In the following table, 13 crystals of space group P-1 are compared by their band gap, Poisson's ratio and bulk modulus, each value calculated with PBEsol in the unnamed plane-wave code.

\begin{tabular}{lrrr}
\hline
crystal & band gap (eV) & Poisson's ratio & bulk modulus (GPa) \\
\hline
KTlAs2F12 & 4.71 & 0.2914 & 12.58 \\
Na3Y3Se2S4 & 1.99 & 0.2325 & 45.60 \\
NaLi3PbO4 & 1.50 & 0.2760 & 71.88 \\
LuV4AgO12 & 1.45 & 0.2326 & 35.06 \\
YSc2In2N5 & 1.41 & 0.2539 & 186.10 \\
CsKTl2O2 & 1.26 & 0.2695 & 19.63 \\
Na4CuPdF8 & 0.39 & 0.3236 & 40.43 \\
RbAuIBr2 & 0.21 & 0.3416 & 14.19 \\
TaW12Mo & 0.00 & 0.2951 & 313.41 \\
TaNbW2Si8 & 0.00 & 0.1794 & 208.72 \\
ZrTa8Nb & 0.00 & 0.3751 & 186.23 \\
TiTa8NbMo2 & 0.00 & 0.3552 & 205.66 \\
ZrHfSi4 & 0.00 & 0.2021 & 137.27 \\
\hline
\end{tabular}

Averaged over the 4 crystals that contain tantalum, the band gap is 0.00 eV. For the remaining crystals the mean is 1.44 eV. On the whole, a higher bulk modulus goes with a smaller band gap in this table. For NaLi3PbO4 and RbAuIBr2 the tendency does not hold. With 71.88 GPa, the bulk modulus of NaLi3PbO4 is higher than the 14.19 GPa of RbAuIBr2, yet its band gap, 1.50 eV, is larger than 0.21 eV.